## Crystals of space group P6_3/m: lattice parameter c and mean nearest-neighbour distance

We calculate the lattice parameter c and mean nearest-neighbour distance of 7 crystals of space group P6_3/m with WC, using SIESTA 5.4.2, and collect the results in the table below.

```
crystal  c (Å)  mean nearest-neighbour distance (Å)
LaBr3     4.47                               3.0779
LaCl3     4.34                               2.9352
Sn3N4     3.47                               2.0501
V3S4      3.21                               2.3319
Ge3N4     3.11                               1.8508
Si3N4     2.92                               1.7409
BCl3      2.89                               2.1722
```

For lattice parameter c, the values run between 2.89 Å for BCl3 and 4.47 Å for LaBr3. In most cases, a larger mean nearest-neighbour distance goes together with a larger lattice parameter c. Compare BCl3 with Ge3N4: BCl3 has the larger mean nearest-neighbour distance, 2.1722 Å against 1.8508 Å, while its lattice parameter c of 2.89 Å is smaller than the 3.11 Å of Ge3N4. On average, the lattice parameter c comes to 3.17 Å for the 3 crystals that contain nitrogen and to 3.73 Å for the rest. Along Si3N4 2.92 Å, Ge3N4 3.11 Å, Sn3N4 3.47 Å, where one element moves down its group, the lattice parameter c rises step by step.